### Calculated formation energy and maximum zone-centre phonon frequency without LO shift in crystals of space group P3m1

Calculations with PBEsol in VASP gave formation energy and maximum zone-centre phonon frequency without LO shift for 11 crystals of space group P3m1. The table collects the results.

<table>
<tr><th>crystal</th><th>formation energy (eV/atom)</th><th>max. phonon at Γ, no LO shift (cm⁻¹)</th></tr>
<tr><td>La2YAlO6</td><td>-3.14</td><td>675.0</td></tr>
<tr><td>MgBeHg2Te4</td><td>-0.28</td><td>448.7</td></tr>
<tr><td>AlGaInAs3</td><td>-0.28</td><td>358.6</td></tr>
<tr><td>AlBSbAs</td><td>0.37</td><td>539.0</td></tr>
<tr><td>GaIn5Sb6</td><td>-0.06</td><td>198.5</td></tr>
<tr><td>Ga4SbAs2P</td><td>-0.23</td><td>346.0</td></tr>
<tr><td>YAuSO</td><td>-1.35</td><td>486.9</td></tr>
<tr><td>Si3GeC4</td><td>-0.10</td><td>884.6</td></tr>
<tr><td>Cd5HgSe3S3</td><td>-0.52</td><td>287.3</td></tr>
<tr><td>ZrTa3Al2C2</td><td>-0.61</td><td>668.6</td></tr>
<tr><td>Ga2SbN</td><td>-0.11</td><td>495.1</td></tr>
</table>

The maximum zone-centre phonon frequency without LO shift is highest for Si3GeC4 (884.6 cm⁻¹). It is lowest for GaIn5Sb6 (198.5 cm⁻¹). Across this table, knowing the formation energy of a crystal says little about its maximum zone-centre phonon frequency without LO shift. Split the table by whether the crystals contain gallium. The 4 that do have a mean maximum zone-centre phonon frequency without LO shift of 349.6 cm⁻¹. The others have a mean of 570.0 cm⁻¹.